# Results for selenium-doped crystals: substitution energy, distance to the site's neighbours and change in volume per atom

This page collects calculated substitution energy, distance to the site's neighbours and change in volume per atom for 11 selenium-doped crystals. The calculations used SevenNet-0+D3(BJ) as implemented in SevenNet 0.13.0.

| crystal | crystal structure | defect | substitution energy (eV) | mean distance to neighbours (Å) | change in volume (%) |
|---|---|---|---|---|---|
| BiSb3Te4S2 | R3m | Se-doped, cell of 30 atoms | 0.03 | 2.90 | 0.516 |
| ZrSiTe | P4/nmm | Se-doped, cell of 48 atoms | −0.76 | 2.75 | −0.877 |
| In3As2P | Pmm2 | Se-doped, cell of 24 atoms | −0.48 | 2.72 | 1.347 |
| HfO2 | CdI2 type | Se-doped, cell of 27 atoms | 3.68 | 2.67 | 11.305 |
| Ga4SbAs2P | P3m1 | Se-doped, cell of 32 atoms | −0.42 | 2.54 | 1.011 |
| SbOF | Pnma | Se-doped, cell of 24 atoms | 3.76 | 2.54 | 5.440 |
| GaS | P6_3/mmc | Se-doped, cell of 32 atoms | 0.33 | 2.44 | 0.939 |
| AuBr | P4_2/ncm | Se-doped, +1.2% biaxial strain in the (001) plane, cell of 32 atoms | 0.75 | 2.43 | −0.332 |
| MgZnO2 | Cm | Se-doped, cell of 32 atoms | 4.74 | 2.37 | 4.691 |
| AlN | zinc blende | Se-doped, cell of 54 atoms | 4.03 | 2.27 | 2.981 |
| Al2B2AsPN2 | P-6m2 | Se-doped, cell of 32 atoms | 0.59 | 1.94 | 1.321 |

The change in volume per atom mostly follows the substitution energy. A crystal whose substitution energy is higher usually also has a larger change in volume per atom. An exception appears with Se-doped AuBr, whose substitution energy of 0.75 eV exceeds that of Se-doped In3As2P (−0.48 eV). Its change in volume per atom, −0.332 %, is nevertheless smaller than that of Se-doped In3As2P, 1.347 %. Se-doped MgZnO2 has the highest substitution energy, at 4.74 eV. Se-doped ZrSiTe has the lowest, at −0.76 eV. All defects are treated as neutral. Defect energies refer to exchange of atoms with the pure elements.